## Computed values: mean nearest-neighbour distance, minimum direct gap, surface energy and electron affinity of films that contain germanium

Here are 12 films that contain germanium. For each one the table gives the mean nearest-neighbour distance, minimum direct gap, surface energy and electron affinity. These are calculated values, from r2SCAN runs in VASP 6.6.1.

\begin{tabular}{lrrrrrr}
\hline
crystal & crystal structure & film & mean nearest-neighbour distance (Å) & minimum direct gap (eV) & surface energy (J/m²) & electron affinity (eV) \\
\hline
Mg2Ge3O8(100) & C2/m & 9.7 Å & 1.88 & 4.2 & 0.946 & 1.682 \\
CsGeCl3(11-20) & R3m & 7.7 Å & 2.57 & 3.6 & 0.079 & 2.459 \\
Ge3C2(110) & Imm2 & 8.1 Å & 2.02 & 0.4 & 1.783 & 4.595 \\
CdCu2GeSe4(100) & I-42m & 14.3 Å & 2.39 & 0.8 & 0.704 & 4.989 \\
Ge2TeSe(11-20) & R3m & 6.1 Å & 2.54 & 1.0 & 0.351 & 4.302 \\
TiGeO4(100) & P-42\_1m & 4.6 Å & 1.81 & 3.6 & 0.977 & 4.970 \\
Tl2CdGeTe4(100) & I-42m & 12.5 Å & 2.86 & 1.1 & 0.180 & 4.454 \\
Ge4SnTe4Se(11-20) & R3m & 4.2 Å & 2.73 & 1.1 & 0.221 & 3.963 \\
ZrGeO4(100) & Cmmm & 9.8 Å & 1.91 & 1.1 & 1.145 & 6.801 \\
GeSnSe2(110) & Cmc2\_1 & 8.3 Å & 2.60 & 1.0 & 0.134 & 3.829 \\
Mg2Ge(111) & antifluorite & 7.3 Å & 2.71 & 1.2 & 0.664 & 2.409 \\
HfGeO4(010) & Cmmm & 13.3 Å & 1.92 & 2.0 & 1.326 & 5.710 \\
\hline
\end{tabular}

- Compare the surface energy with the mean nearest-neighbour distance. In most cases the crystal whose surface energy is higher has the smaller mean nearest-neighbour distance.
- Ge3C2(110) is an exception. Its surface energy is higher than that of Mg2Ge3O8(100) (1.783 J/m² against 0.946 J/m²). Yet its mean nearest-neighbour distance is larger: 2.02 Å against 1.88 Å.
- The mean nearest-neighbour distance ranges from 1.81 Å for TiGeO4(100) to 2.86 Å for Tl2CdGeTe4(100).